Crystals that contain cobalt: maximum atomic spin moments

This section reports the maximum atomic spin moments of 12 crystals that contain cobalt. The values were computed at the r2SCAN level using VASP 6.6.1. The crystal structures had been relaxed with PBE before these calculations. The column of mean atomic masses is derived from the formula, not from the calculations.

| crystal | max. spin moment of an atom (μB) | mean atomic mass (u) |
|---|---|---|
| Cd3CoAgAu3 (P4mm) | 1.97 | 136.9 |
| CoCuPt (P3m1) | 2.09 | 105.9 |
| Nb2CoRu (P4/mmm) | 1.69 | 86.5 |
| CoPd (R-3m) | 2.12 | 82.7 |
| CoRh (P4/mmm) | 2.18 | 80.9 |
| Fe2CoNiPd2 (Amm2) | 3.22 | 73.7 |
| Co3Pd (R-3m) | 2.02 | 70.8 |
| Rb4CoAuC4 (P-3m1) | 0.99 | 64.6 |
| CoCu2 (I4/mmm) | 1.90 | 62.0 |
| Co3SnC (Pm-3m) | 1.02 | 61.5 |
| Fe2CoNi2 (Imm2) | 2.95 | 57.6 |
| MnFe2Co2 (Fmmm) | 2.79 | 56.9 |

- No clear trend connects the mean atomic mass with the maximum atomic spin moment here.
- The mean maximum atomic spin moment is 2.99 μB for the 3 crystals that contain iron. It is 1.78 μB for all other crystals in the table.
- The maximum atomic spin moment ranges from 0.99 μB for Rb4CoAuC4 to 3.22 μB for Fe2CoNiPd2.